## Change in volume per atom and distance to the site's neighbours across point defects in crystals that contain gallium

The numbers in this table are calculated, not measured: change in volume per atom and distance to the site's neighbours for 6 point defects in crystals that contain gallium, from WC runs in Quantum ESPRESSO.

```json
[
  {"crystal": "GaSb", "crystal structure": "zinc blende", "defect": "25% Sn", "change in volume (%)": 8.00, "mean distance to neighbours (Å)": 2.8588},
  {"crystal": "MgAlGaO4", "crystal structure": "R3m", "defect": "25% N", "change in volume (%)": 3.36, "mean distance to neighbours (Å)": 2.0387},
  {"crystal": "GaInO3", "crystal structure": "P6_3/mmc", "defect": "25% Ge", "change in volume (%)": 1.66, "mean distance to neighbours (Å)": 1.9500},
  {"crystal": "Ga5GeSn2", "crystal structure": "P3m1", "defect": "20% As", "change in volume (%)": 0.39, "mean distance to neighbours (Å)": 2.8310},
  {"crystal": "Al5GaAs6", "crystal structure": "P3m1", "defect": "20% Si", "change in volume (%)": -0.40, "mean distance to neighbours (Å)": 2.4141},
  {"crystal": "GaAs", "crystal structure": "zinc blende", "defect": "25% Si", "change in volume (%)": -0.64, "mean distance to neighbours (Å)": 2.4011}
]
```

The change in volume per atom of GaSb with 25% Sn is largest in the table at 8.00 %, while that of GaAs with 25% Si is smallest at -0.64 %. Distance to the site's neighbours and change in volume per atom look unrelated in this set, at least as far as we can tell from the table. With distance to the site's neighbours values of 2.8588 Å and 2.8310 Å, GaSb with 25% Sn and Ga5GeSn2 with 20% As are almost level, yet their changes in volume per atom differ clearly (8.00 % against 0.39 %).